The distance to the site's neighbours, maximum gap near the Fermi level, change in volume per atom and substitution energy of 10 phosphorus-doped crystals were computed in GPAW 26.7.0 at the PBE level and are listed here.

```
crystal  crystal structure                                                               defect  mean distance to neighbours (Å)  max. gap near the Fermi level (eV)  change in volume (%)  substitution energy (eV)
Si7Ge                   Pm                                            P-doped, cell of 32 atoms                            2.356                                 0.4                 −0.94                      0.20
Si                 diamond                                            P-doped, cell of 32 atoms                            2.354                                 0.6                 −0.85                      0.23
Si7Ge3                 R3m                                            P-doped, cell of 30 atoms                            2.352                                 0.4                 −1.13                      0.29
Si9Ge                  R3m                                            P-doped, cell of 30 atoms                            2.360                                 0.5                 −0.82                      0.35
CdTe           zinc blende                                            P-doped, cell of 32 atoms                            2.529                                 0.6                 −2.23                      1.46
GeSe2                I-42d                                            P-doped, cell of 24 atoms                            2.353                                 1.0                 −1.82                      1.50
ZnSe                 I-4m2     P-doped, −1% biaxial strain in the (001) plane, cell of 32 atoms                            2.322                                 1.2                 −0.64                      1.79
SiC                 P6_3mc  P-doped, +1.2% biaxial strain in the (0001) plane, cell of 32 atoms                            1.860                                 1.8                 −0.50                      2.00
ZnS               wurtzite                                            P-doped, cell of 36 atoms                            2.324                                 1.9                  0.12                      2.40
C                  diamond                                            P-doped, cell of 54 atoms                            1.707                                 3.7                  2.88                      6.41
```

In most pairs, the crystal with the larger change in volume per atom has the smaller distance to the site's neighbours. The tendency fails for P-doped Si9Ge and P-doped Si7Ge3. Although P-doped Si9Ge has the larger change in volume per atom, −0.82 % against −1.13 %, its distance to the site's neighbours of 2.360 Å is larger than the 2.352 Å of P-doped Si7Ge3. P-doped CdTe has the largest distance to the site's neighbours, 2.529 Å, while P-doped C has the smallest, 1.707 Å. The defects carry no charge, and the energies assume exchange of atoms with the pure elements.